### Band gaps of crystals of space group R-3

Here we list band gaps for 8 crystals of space group R-3. The calculations used PBE and were run in FLEUR MaX-R8.1. Before these calculations, all structures had been relaxed with PBEsol. Mean atomic mass comes from the chemical formula, not from the calculations.

| crystal | band gap (eV) | mean atomic mass (u) |
|---|---|---|
| LiPF6 | 7.96 | 19.0 |
| MgSiO3 | 6.12 | 20.1 |
| MgTiO3 | 3.64 | 24.0 |
| Mg3TeO6 | 3.18 | 29.7 |
| Ti3SiO8 | 1.36 | 25.0 |
| FeCo3S8 | 0.00 | 40.8 |
| Zr3CN | 0.00 | 59.9 |
| TiFeO3 | 0.00 | 30.3 |

As a rule of thumb, a higher mean atomic mass comes with a smaller band gap in this table. Some crystals do not follow it. Compare Mg3TeO6 and Ti3SiO8. Mg3TeO6 has the higher mean atomic mass, 29.7 u against 25.0 u. But its band gap is larger, 3.18 eV against 1.36 eV.